For 11 crystals of four elements, effective electron mass, effective hole mass and formation energy were calculated with r2SCAN in the unnamed plane-wave code, and the table gives the results.

\begin{tabular}{lrrr}
\hline
crystal & electron mass (mₑ) & hole mass (mₑ) & formation energy (eV/atom) \\
\hline
LaLuAl2O6 (P4/mmm) & 0.51 & 0.8 & -3.5006 \\
Zr2HfSnO8 (I-42m) & 0.76 & 1.6 & -3.2340 \\
Lu2VAsO8 (I-4m2) & 2.17 & 5.7 & -2.9192 \\
La2HS2F (P-6m2) & 0.48 & 1.0 & -2.6499 \\
Si2GeSnO8 (P2/m) & 0.33 & 1.3 & -2.2603 \\
ScBiSeO2 (Cmcm) & 0.56 & 0.5 & -2.0692 \\
LiMoBiO6 (Imma) & 0.99 & 3.4 & -1.5137 \\
ZnInTlO4 (R3m) & 0.12 & 0.5 & -1.3401 \\
Mg2ZnSe2S (I-4m2) & 0.21 & 0.5 & -1.3127 \\
ZnCdGeS4 (Imma) & 0.18 & 1.1 & -0.5259 \\
AlGaInAs3 (Cc) & 0.07 & 0.2 & -0.4848 \\
\hline
\end{tabular}

Effective hole mass and effective electron mass tend to rise together in this table. An exception is ZnCdGeS4. Its effective hole mass, 1.1 mₑ, is larger than that of ScBiSeO2, 0.5 mₑ, but its effective electron mass, 0.18 mₑ, is smaller than the 0.56 mₑ of ScBiSeO2. For the 3 crystals that contain zinc, the effective electron mass averages 0.17 mₑ. The remaining crystals average 0.73 mₑ. The largest effective electron mass is that of Lu2VAsO8, at 2.17 mₑ, and the smallest is that of AlGaInAs3, at 0.07 mₑ.